### Calculated minimum direct gap and ionisation energy of films with (110) faces

The following table summarises the minimum direct gap and ionisation energy obtained so far for 6 films with (110) faces. Every value comes from a calculation with PBE, run in SIESTA. The structures used here were relaxed beforehand with PBEsol.

| crystal | crystal structure | film | minimum direct gap (eV) | ionisation energy (eV) |
|---|---|---|---|---|
| GaSb(110) | zinc blende | 13.0 Å | 0.812 | 4.3 |
| SiGe(110) | zinc blende | 15.7 Å, H-capped | 0.935 | 4.4 |
| ZnSiAs2(110) | I-42d | 4.0 Å | 1.244 | 5.4 |
| Cs2NiF6(110) | Fm-3m | 12.5 Å | 1.381 | 7.2 |
| InN(110) | zinc blende | 3.5 Å | 1.411 | 5.3 |
| Cs2PdF6(110) | Fm-3m | 12.6 Å | 2.019 | 7.1 |

There is a general tendency for the minimum direct gap to be larger where the ionisation energy is higher, even if not every crystal follows it. Against this trend, ZnSiAs2(110) combines a higher ionisation energy than InN(110) (5.4 eV versus 5.3 eV) with a minimum direct gap that is smaller (1.244 eV versus 1.411 eV).